# Worked example: mean nearest-neighbour distance, formation energy and density of states near the Fermi level of crystals that contain tungsten

Consider the following 7 crystals that contain tungsten. Their mean nearest-neighbour distance, formation energy and density of states near the Fermi level were calculated using SIESTA 5.4.2 at the WC level, and the results are given in the table.

| crystal | structure | mean nearest-neighbour distance (Å) | formation energy (eV/atom) | DOS within 0.2 eV of the Fermi level (states/eV per atom) |
|---|---|---|---|---|
| Ta3W2C5 | C2/m | 2.174 | -0.381 | 0.36 |
| ZrWN2 | P-6m2 | 2.109 | -1.115 | 0.37 |
| TiAlWC | P6_3mc | 2.270 | -0.537 | 0.42 |
| WMoN2 | P-3m1 | 2.171 | -0.728 | 0.44 |
| AgW3 | Cu3Au type | 2.816 | 0.508 | 0.54 |
| Ta3Al5W2 | P4/mmm | 2.775 | -0.094 | 0.57 |
| HfNbW2C4 | Pmm2 | 2.196 | -0.180 | 0.62 |

As a general tendency, where the mean nearest-neighbour distance is larger, the formation energy is higher too. This does not hold for every pair. Although the mean nearest-neighbour distance of TiAlWC (2.270 Å) is larger than that of Ta3W2C5 (2.174 Å), the formation energy of TiAlWC is lower: -0.537 eV/atom against -0.381 eV/atom.